Listed: 17 point defects in crystals that contain oxygen, with their maximum atomic spin moment and gap between filled and empty levels from PBEsol+U calculations in VASP. Structures: relaxed with PBEsol before these calculations.

```
crystal,crystal structure,defect,max. spin moment of an atom (μB),gap between filled and empty levels (eV)
MnFeC2O6,R-3,"Ga-doped, cell of 40 atoms",4.66,0.000
La3FeO6,R3,16.7% N,3.65,0.779
V2CoO6,C2/m,"Ti-doped, cell of 27 atoms",3.03,0.317
Li2MnO3,C2/m,"Mn vacancy, cell of 35 atoms",2.95,0.000
NiO,R-3m,"H interstitial, cell of 29 atoms",1.68,0.225
GeSnO4,Cmmm,"V-doped, cell of 24 atoms",1.02,1.623
Ta3VO10,Pm,10% F,1.01,0.163
In2O3,R-3c,25% Ce,0.97,0.000
ScAlO3,R3m,"Ti-doped, cell of 35 atoms",0.89,1.839
TiSi3O8,Immm,"F-doped, cell of 36 atoms",0.81,0.200
Zn3CdO4,Amm2,8.33% Cu,0.75,0.773
CaV2O6,C2/m,"W-doped, cell of 27 atoms",0.52,0.246
TaNbV2O10,P4,10% N,0.45,0.000
Zn4SiGeO8,P3m1,"N-doped, cell of 28 atoms",0.38,0.000
Sr2HfTiO6,I4/m,"Hf vacancy, cell of 39 atoms",0.36,0.000
ZnCdSiO4,I2_12_12_1,"P-doped, cell of 28 atoms",0.33,0.708
MgNiO3,R-3,"Mg-on-Ni antisite, cell of 40 atoms",0.27,0.000
```

The gap between filled and empty levels does not follow the maximum atomic spin moment in any clear way. V-doped GeSnO4 and Ta3VO10 with 10% F: maximum atomic spin moment 1.02 μB and 1.01 μB, gap between filled and empty levels 1.623 eV and 0.163 eV. Almost equal in the one, clearly apart in the other.